# Calculated band gap and formation energy for crystals that contain selenium

The band gap and formation energy shown for the following 10 crystals that contain selenium were obtained by calculation, with LDA as the method and Quantum ESPRESSO 7.5 as the code. The mean atomic mass comes from the formula of each crystal rather than from the calculations.

```
crystal,band gap (eV),formation energy (eV/atom),mean atomic mass (u)
Rb2CdSe2O6 (R-3m),4.016,-1.53,48.84
YAgSe2 (P3m1),1.450,-1.19,88.68
ScNbSe4 (P-6m2),0.000,-0.94,75.62
Zn5CdSe3S3 (Cm),1.001,-0.72,64.37
TaNbV2Se8 (C2/m),0.000,-0.66,83.96
Cd4Te3Se (P-43m),0.418,-0.38,113.93
Ge5SeS4 (I4/mmm),0.000,-0.32,57.04
Sb2Se3 (R-3m),0.000,-0.25,96.09
Hg8Te4Se3S (P3m1),0.000,-0.12,149.01
WSe3 (P4/mbm),0.000,0.17,105.19
```

The formation energy ranges from −1.53 eV/atom for Rb2CdSe2O6 to 0.17 eV/atom for WSe3. As a rule, the formation energy is lower where the band gap is larger, though the trend is not strict. For Cd4Te3Se and ScNbSe4, the relation is reversed. The band gap of Cd4Te3Se is larger (0.418 eV against 0.000 eV), but its formation energy is higher (−0.38 eV/atom against −0.94 eV/atom).

Calculations of this kind do not show whether all of these crystals can be made, and some of them exist only on paper.